Computed volume per atom and formation energy of crystals that contain oxygen

The table covers 20 crystals that contain oxygen. Their volume per atom and formation energy were not measured but calculated, using SevenNet-l3i5+D3(BJ) as implemented in SevenNet. Unlike the other columns, the mean atomic mass came directly from the formula of each crystal.

```
crystal,volume per atom (Å³),formation energy (eV/atom),mean atomic mass (u)
LiPbBO4 (I-4),11.8,-1.706,41.3
Ag8SO3 (F-43m),20.3,0.057,78.6
SiGeO4 (F222),15.1,-2.186,27.5
Ge3SnBi4O14 (R-3m),12.6,-1.548,63.5
ScAgO2 (R3m),13.2,-2.215,46.2
SrCaHf2O6 (P4/mmm),13.8,-3.394,58.1
Al2CO (Ima2),11.3,-1.226,20.5
AlInCu2O4 (P-3m1),11.9,-1.527,41.6
HfTiZn2O6 (R3),11.0,-2.533,45.3
LaMgScO4 (Aem2),12.7,-3.187,38.9
Hf2SiSnO8 (Pc),11.2,-2.811,52.6
Ba2LaSbO6 (Fm-3m),16.4,-2.725,63.1
BaO (rock salt),21.6,-2.629,76.7
Y2O3 (P2_1/m),13.8,-3.571,45.2
ZrSiO4 (P2),15.6,-2.936,30.6
Ba2YSbO6 (Fm-3m),15.2,-2.791,58.1
KBe2BO3F2 (R32),11.8,-2.881,17.1
NaLaTi2O6 (I-42m),11.5,-3.104,35.4
Mg6Zn4CdHgO12 (P1),12.8,-1.920,38.0
SiO2 (P6_3/mmc),17.2,-2.779,20.0
```

Ag8SO3 came out with the highest formation energy (0.057 eV/atom), while Y2O3 had the lowest (-3.571 eV/atom). Across these crystals, the mean atomic mass and the formation energy varied without any clear relation to each other.